This table collects our PET-OMAD-S results for the maximum zone-centre phonon frequency without LO shift and elastic constant C12 of 9 crystals that contain zinc. We run all calculations in UPET.

```
crystal     structure  max. phonon at Γ, no LO shift (cm⁻¹)  C12 (GPa)
K4ZnSbAs          R3m                                309.85        8.9
ZnHgAsBr          R3m                                250.93       35.9
Zn3HgTe4         P3m1                                191.56       36.4
Zn2SiSnSb4        I-4                                320.04       40.0
ZnSn2Se3        P-3m1                                166.74       43.5
Sc2ZnCuSi4      P-4m2                                366.19       79.2
Zn2PbN2         P-3m1                                393.34       80.1
ZnAl4Pt          I422                                311.87       83.0
TiZnCu2S4       I-42m                                407.71       84.1
```

Crystals with a higher maximum zone-centre phonon frequency without LO shift mostly have a higher elastic constant C12 as well. K4ZnSbAs and ZnSn2Se3 go against this tendency. The maximum zone-centre phonon frequency without LO shift of K4ZnSbAs is higher (309.85 cm⁻¹ against 166.74 cm⁻¹), yet its elastic constant C12 is lower (8.9 GPa against 43.5 GPa). The tendency fails for Sc2ZnCuSi4 and ZnAl4Pt too. Here Sc2ZnCuSi4 reaches the higher maximum zone-centre phonon frequency without LO shift (366.19 cm⁻¹ against 311.87 cm⁻¹), and yet the elastic constant C12 of Sc2ZnCuSi4 is lower than that of ZnAl4Pt, at 79.2 GPa compared with 83.0 GPa. With almost equal maximum zone-centre phonon frequency without LO shift, 309.85 cm⁻¹ for K4ZnSbAs and 311.87 cm⁻¹ for ZnAl4Pt, the two crystals still differ clearly in elastic constant C12 (8.9 GPa and 83.0 GPa). The maximum zone-centre phonon frequency without LO shift is highest for TiZnCu2S4, at 407.71 cm⁻¹, and lowest for ZnSn2Se3, at 166.74 cm⁻¹.